Calculated effective hole mass and band gap for crystals that contain hydrogen

Calculations with LDA in VASP supplied the effective hole mass and band gap for the 8 crystals that contain hydrogen listed here. All structures entered the calculations already relaxed, the relaxation having been done with HSE06+D3. The band gaps given by LDA generally fall below the measured ones. A calculation of this type cannot establish that a crystal can be made, and some of those considered here are so far known only from theory.

| crystal | hole mass (mₑ) | band gap (eV) |
|---|---|---|
| PTeH2C8F3 (P-1) | 1.5 | 1.121 |
| H4SeCN2 (P-42_1m) | 2.1 | 3.179 |
| H6C8O (P2_1) | 3.9 | 2.820 |
| H4CSN2 (P2_1/c) | 2.8 | 4.190 |
| H15C14SO (P-1) | 2.7 | 0.765 |
| H4CSN2 (Pnma) | 1.3 | 3.229 |
| H2SeC4N (P2_1/c) | 3.4 | 2.745 |
| PH2SeC8F3 (P-1) | 2.6 | 1.452 |

The effective hole mass ranges from 1.3 mₑ for H4CSN2 (Pnma) to 3.9 mₑ for H6C8O. Within this set, effective hole mass and band gap vary without an evident link.